**Calculated density, formation energy and volume per atom of crystals that contain caesium**

The table below lists the density, formation energy and volume per atom of 7 crystals that contain caesium, calculated with r2SCAN in the unnamed plane-wave code.

```
crystal              density (g/cm³)  formation energy (eV/atom)  volume per atom (Å³)
Cs4GeSnI12 (R-3m)              4.595                      -1.160                45.087
Cs2PtI2Cl2 (Cmmm)              4.460                      -1.434                41.786
Cs2PdI2Br4 (I4/mmm)            4.745                      -1.252                36.771
Cs3Sr2PbCl9 (P-3m1)            3.330                      -2.336                36.575
Cs4Sn4Br5Cl7 (Pm)              3.954                      -1.568                34.729
CsRbZrCl6 (F-43m)              3.111                      -2.308                30.979
CsTeO4 (I4_1/amd)              4.079                      -0.827                22.019
```

At -0.827 eV/atom, the formation energy of CsTeO4 is the highest in the set. At the other end, Cs3Sr2PbCl9 has a formation energy of -2.336 eV/atom. The formation energy and the density broadly move together: crystals with a higher formation energy mostly show a higher density. The tendency does not hold for CsTeO4 and Cs2PdI2Br4. The formation energy is -0.827 eV/atom for CsTeO4 and -1.252 eV/atom for Cs2PdI2Br4, while the density is 4.079 g/cm³ and 4.745 g/cm³ respectively, so the density of CsTeO4 is lower.